## Computed effective hole mass, band gap and effective electron mass for crystals of space group R3

We ran PBE in CP2K 2026.2 on 6 crystals of space group R3. What came out is the effective hole mass, band gap and effective electron mass you see in the table. Before these runs, the structures had already been relaxed, using r2SCAN. The mean atomic mass is here for reference. It's fixed by the formula, not computed.

```
crystal     hole mass (mₑ)  band gap (eV)  mean atomic mass (u)  electron mass (mₑ)
Mg2SiGeO6              2.1            4.7                    25                0.40
Al3InO6                2.2            3.7                    29                0.37
MgCdSn2O6              2.2            1.8                    47                0.22
Ti2ZnGeO6              5.9            1.5                    33                1.85
Zn5CdSe4S2             0.3            1.2                    68                0.12
ZnCd5Se4S2             0.2            0.8                    84                0.09
```

For the effective electron mass, the two ends are Ti2ZnGeO6 at 1.85 mₑ and ZnCd5Se4S2 at 0.09 mₑ. Now compare the mean atomic mass with the effective electron mass. A higher mean atomic mass mostly comes with a smaller effective electron mass. The trend isn't perfect. Compare Ti2ZnGeO6 with Mg2SiGeO6. Mean atomic mass: 33 u and 25 u. Effective electron mass: 1.85 mₑ and 0.40 mₑ. So Ti2ZnGeO6 has the higher mean atomic mass, but its effective electron mass is larger. Average the effective electron mass over the 3 crystals that contain cadmium. You get 0.14 mₑ. Over the rest, 0.87 mₑ.